Calculated Fermi velocity and density of states near the Fermi level of crystals that contain carbon

For 11 crystals that contain carbon, the Fermi velocity and density of states near the Fermi level were computed at the PW91 level with FLEUR MaX-R8.1. The results are collected in the table. The crystal structures were relaxed beforehand with PBE. No calculation is required for the mean atomic mass, which is determined by the formula.

```
crystal  structure  mean Fermi velocity (×10⁵ m/s)  DOS within 0.2 eV of the Fermi level (states/eV per atom)  mean atomic mass (u)
TaC      rock salt                            9.41                                                       0.32                  96.5
ZrTaSiC        R3m                            4.01                                                       0.64                  78.1
MoSiC2       P-4m2                            3.82                                                       0.69                  37.0
TaNbCN        P3m1                            3.66                                                       0.52                  75.0
TaWC          P3m1                            6.56                                                       0.34                 125.6
NbSiC2       P-4m2                            3.42                                                       0.66                  36.3
GeSiC2      P4/mmm                            5.34                                                       0.35                  31.2
TiC      rock salt                            5.66                                                       0.15                  29.9
ZrInCN      P4/mmm                            7.34                                                       0.21                  58.0
TaVC2       P4/mmm                            5.13                                                       0.51                  64.0
NbMoCN         R3m                            5.21                                                       0.39                  53.7
```

- The highest Fermi velocity in the table is found for TaC (9.41 ×10⁵ m/s), the lowest for NbSiC2 (3.42 ×10⁵ m/s).
- The Fermi velocity is mostly lower where the density of states near the Fermi level is higher.
- Against this trend, the Fermi velocity of TaC (9.41 ×10⁵ m/s) is higher than that of TiC (5.66 ×10⁵ m/s), even though the density of states near the Fermi level of TaC (0.32 states/eV per atom) is higher than that of TiC (0.15 states/eV per atom).
- For the 4 crystals that contain silicon, the Fermi velocity averages 4.15 ×10⁵ m/s, whereas the remaining crystals average 6.14 ×10⁵ m/s.

It cannot be concluded from calculations of this kind that all of these crystals can be made. Some exist only on paper.